How crystals with the Heusler structure that contain palladium differ in mean nearest-neighbour distance and Fermi velocity

None of the values below were measured. The mean nearest-neighbour distance and Fermi velocity of these 8 crystals with the Heusler structure that contain palladium were calculated with PBEsol in VASP 6.6.1.

| crystal | mean nearest-neighbour distance (Å) | mean Fermi velocity (×10⁵ m/s) |
|---|---|---|
| TiAlPd2 | 2.675 | 2.98 |
| HfAlPd2 | 2.748 | 4.68 |
| LiHfPd2 | 2.726 | 5.92 |
| ScGaPd2 | 2.727 | 6.26 |
| MnAlPd2 | 2.638 | 6.45 |
| LiPd2Ge | 2.594 | 7.14 |
| AlCuPd2 | 2.592 | 7.23 |
| MgZn2Pd | 2.674 | 11.78 |

HfAlPd2 tops the list for mean nearest-neighbour distance with 2.748 Å, while AlCuPd2 comes last with 2.592 Å. By and large, the higher the Fermi velocity, the smaller the mean nearest-neighbour distance. Not every pair fits. With a Fermi velocity of 6.26 ×10⁵ m/s, ScGaPd2 is ahead of TiAlPd2 at 2.98 ×10⁵ m/s, but its mean nearest-neighbour distance of 2.727 Å is larger than the 2.675 Å of TiAlPd2.